**Computed volume per atom and density for a set of crystals of two elements**

We start with 20 crystals of two elements. Their volume per atom and density were calculated with PBE in the unnamed code, and the table shows the results. Unlike the other columns, the mean atomic mass needs no calculation of this kind, since it is fixed by the formula.

```
crystal,volume per atom (Å³),mean atomic mass (u),density (g/cm³)
NiCu5 (P4/mmm),11.7,63,8.9
InAs (P6_222),26.5,95,5.9
FeCo2 (P-6m2),11.2,58,8.6
BiO5 (R-3m),14.9,48,5.4
Be5Sn (P-6m2),12.7,27,3.6
Be3Te4 (P-6m2),39.0,77,3.3
GdSi3 (Cu3Au type),18.1,60,5.6
Ge4Sn (R-3m),21.6,82,6.3
TiC (P1),10.9,30,4.5
Na2I (I4/mmm),37.6,58,2.5
Cu2Sn (P-3m1),19.7,82,6.9
Al2P3 (P4/mmm),16.6,29,2.9
AgS (zinc blende),23.1,70,5.0
Cd4Se (P-4m2),28.2,106,6.2
W3Si (I4mm),17.7,145,13.6
ZrC2 (P6/mmm),9.8,38,6.5
SiC (P6_222),9.7,20,3.4
AsSe2 (R-3m),24.6,78,5.2
Si2B3 (Cm),10.6,18,2.8
CsSb2 (P4/nmm),44.4,125,4.7
```

- CsSb2 stands out with the largest volume per atom in the table (44.4 Å³), while the smallest volume per atom belongs to SiC (9.7 Å³).
- As a rule, though not without exceptions, the crystals whose mean atomic mass is higher also have a larger volume per atom.
- One exception is worth pointing out: W3Si has a higher mean atomic mass than Na2I (145 u against 58 u), but its volume per atom is smaller, 17.7 Å³ compared with 37.6 Å³.
- Be3Te4 and AsSe2 have nearly the same mean atomic mass, 77 u and 78 u, but clearly different values of volume per atom: 39.0 Å³ and 24.6 Å³.

As a rule, PBE gives slightly larger volumes than measurement does, and therefore slightly lower densities.